Films with (110) faces: work function, density of states near the Fermi level, net spin moment per atom and surface energy

Listed in this table are 6 films with (110) faces, together with their work function, density of states near the Fermi level, net spin moment per atom and surface energy. All values were calculated with PBE using GPAW 26.7.0 with local orbitals.

| crystal | crystal structure | film | work function (eV) | DOS within 0.2 eV of the Fermi level (states/eV per atom) | net moment per atom (μB) | surface energy (J/m²) |
|---|---|---|---|---|---|---|
| MnGaCo2(110) | Heusler | 4.0 Å | 4.33 | 1.26 | 1.567 | 2.28 |
| CoCu3(110) | Fm-3m | 8.1 Å | 4.27 | 1.16 | 0.398 | 1.86 |
| Fe(110) | bcc | 10.0 Å | 4.22 | 1.14 | 2.362 | 3.01 |
| FeRh(110) | CsCl type | 10.6 Å | 4.72 | 0.89 | 2.114 | 2.02 |
| Fe3Si(110) | Fm-3m | 7.9 Å | 4.48 | 0.88 | 1.480 | 2.54 |
| FeCo(110) | CsCl type | 8.0 Å | 4.02 | 0.76 | 2.265 | 2.88 |

The largest net spin moment per atom in the table belongs to Fe(110) (2.362 μB). The smallest is that of CoCu3(110) (0.398 μB). As a rule, the surface energy and the net spin moment per atom rise together in this table, although individual crystals may depart from this. An exception is found in Fe3Si(110) and FeRh(110). The surface energy of Fe3Si(110) is higher (2.54 J/m² against 2.02 J/m²), but its net spin moment per atom, at 1.480 μB, is smaller than that of FeRh(110), at 2.114 μB.